Below are the bulk modulus and Debye temperature of 8 crystals of space group P4/mmm. They were calculated, not measured. The method was PBEsol, and the program was Quantum ESPRESSO.

```
crystal    bulk modulus (GPa)  elastic Debye temperature (K)
Cd3SnTe4                54.13                          201.8
Cd3SnSe4                66.47                          239.6
RhIr                   344.38                          472.4
La2SbAs                 63.20                          250.0
Cd3SnS4                 76.05                          293.3
Sr2InSbO6              138.94                          440.5
InPt5P                 232.28                          267.6
La2PTe                  71.76                          268.1
```

Crystals with a higher Debye temperature mostly have a higher bulk modulus as well. Compare Cd3SnS4 with InPt5P. Cd3SnS4 has the higher Debye temperature of the two, 293.3 K against 267.6 K. Its bulk modulus is still lower, 76.05 GPa against 232.28 GPa. This pair is an exception. The bulk modulus decreases at every step of the series Cd3SnS4 76.05 GPa, Cd3SnSe4 66.47 GPa, Cd3SnTe4 54.13 GPa. Only one element is replaced, each time by the next one down its group. The highest bulk modulus in the table belongs to RhIr, with 344.38 GPa. The lowest belongs to Cd3SnTe4, with 54.13 GPa.